# Calculated band gaps for crystals of space group R-3 that contain oxygen

We use ABINIT to calculate, with LDA, the band gaps of 7 crystals of space group R-3 that contain oxygen. The table collects the results. The calculations start from crystal structures that r2SCAN has already relaxed. The column of mean atomic mass needs no calculation. We read it off the formula.

| crystal | mean atomic mass (u) | band gap (eV) |
|---|---|---|
| MgGeO3 | 29.0 | 4.0 |
| RbSn2P3O12 | 33.8 | 3.7 |
| MgTiO3 | 24.0 | 3.5 |
| CaSnO3 | 41.4 | 3.0 |
| MgSnO3 | 38.2 | 2.8 |
| BaSnO3 | 60.8 | 2.7 |
| RbSn2Sb3O12 | 48.9 | 1.7 |

Of all entries, MgGeO3 shows the largest band gap (4.0 eV), while RbSn2Sb3O12 shows the smallest band gap (1.7 eV). Where the band gap is larger, the mean atomic mass tends to be lower. MgGeO3 and MgTiO3 break the tendency. The band gap is larger for MgGeO3 (4.0 eV, against 3.5 eV), while the mean atomic mass is higher for MgGeO3 (29.0 u, against 24.0 u). If we take the 3 crystals that contain magnesium, their band gap averages 3.4 eV. The rest average 2.8 eV.